**Distance to the site's neighbours and change in volume per atom for a set of point defects in crystals that contain carbon**

The table lists the distance to the site's neighbours and change in volume per atom of 14 point defects in crystals that contain carbon, calculated with PET-OMat-S in UPET.

| crystal | crystal structure | defect | mean distance to neighbours (Å) | change in volume (%) |
|---|---|---|---|---|
| Si6GeC5 | Pmm2 | In-doped, cell of 48 atoms | 2.184 | 2.1 |
| SiC | Imm2 | 25% N, −3% biaxial strain in the (110) plane | 1.871 | -1.2 |
| Ti6C5N | P-3m1 | 16.7% Hf | 2.263 | 4.0 |
| TiSi2C3 | P3m1 | Hf-doped, cell of 48 atoms | 2.105 | 1.0 |
| Nb2SnC | P6_3/mmc | 25% N | 2.196 | -0.2 |
| Ti2C | Fd-3m | 6.25% S | 2.313 | 1.4 |
| Ge7C | Cm | 14.3% Al | 2.553 | -0.1 |
| Hf2CN | C2/m | 25% O | 2.346 | 0.2 |
| TiMoC2 | R-3m | N-doped, cell of 28 atoms | 2.232 | 0.0 |
| Zr2CN | R-3m | 25% Hf | 2.298 | -1.0 |
| ZrHf2CN2 | I4mm | 25% Ti | 2.265 | -2.3 |
| Ti3CN2 | P-3m1 | 5.56% B | 2.165 | 0.6 |
| Nb2CN | P-6m2 | 5.56% Sb | 2.444 | 1.2 |
| Si7C | Amm2 | As-doped, cell of 32 atoms | 2.503 | 4.1 |

In this table, the change in volume per atom and the distance to the site's neighbours show no clear relation to each other. Of the crystals in the table, As-doped Si7C has the largest change in volume per atom (4.1 %) and ZrHf2CN2 with 25% Ti has the smallest change in volume per atom (-2.3 %).